The table lists the formation energy, Fermi velocity and mean nearest-neighbour distance of 10 crystals that contain silver. All values were calculated with PBEsol in VASP 6.6.1.

\begin{tabular}{lrrrr}
\hline
crystal & structure & formation energy (eV/atom) & mean Fermi velocity (×10⁵ m/s) & mean nearest-neighbour distance (Å) \\
\hline
InAgSe2 & R3m & -0.306 & 2.932 & 2.58 \\
AgPd2Sn & F-43m & -0.293 & 9.391 & 2.77 \\
HfTiAg & I4mm & -0.092 & 4.028 & 2.85 \\
AlNiAg2 & F-43m & -0.079 & 8.608 & 2.66 \\
Ag3Au & R-3m & -0.024 & 13.338 & 2.86 \\
AgAuPt2 & Pmm2 & -0.004 & 6.934 & 2.77 \\
GaAgSn & I4mm & 0.038 & 10.702 & 2.89 \\
Cu2AgRu & P3m1 & 0.286 & 4.240 & 2.57 \\
AgMo3 & P2/m & 0.365 & 3.878 & 2.64 \\
AgW3 & P2/m & 0.455 & 3.760 & 2.67 \\
\hline
\end{tabular}

Of all entries, GaAgSn has the largest mean nearest-neighbour distance: 2.89 Å. At the other end is Cu2AgRu, with 2.57 Å. The mean nearest-neighbour distance and the Fermi velocity tend to rise together. A larger mean nearest-neighbour distance usually comes with a higher Fermi velocity. Not every pair fits. For HfTiAg the mean nearest-neighbour distance is 2.85 Å and the Fermi velocity is 4.028 ×10⁵ m/s. For AlNiAg2 they are 2.66 Å and 8.608 ×10⁵ m/s. The Fermi velocity of HfTiAg is lower, although its mean nearest-neighbour distance is larger. A close mean nearest-neighbour distance does not imply a close Fermi velocity. For HfTiAg the values are 2.85 Å and 4.028 ×10⁵ m/s. For Ag3Au they are 2.86 Å and 13.338 ×10⁵ m/s.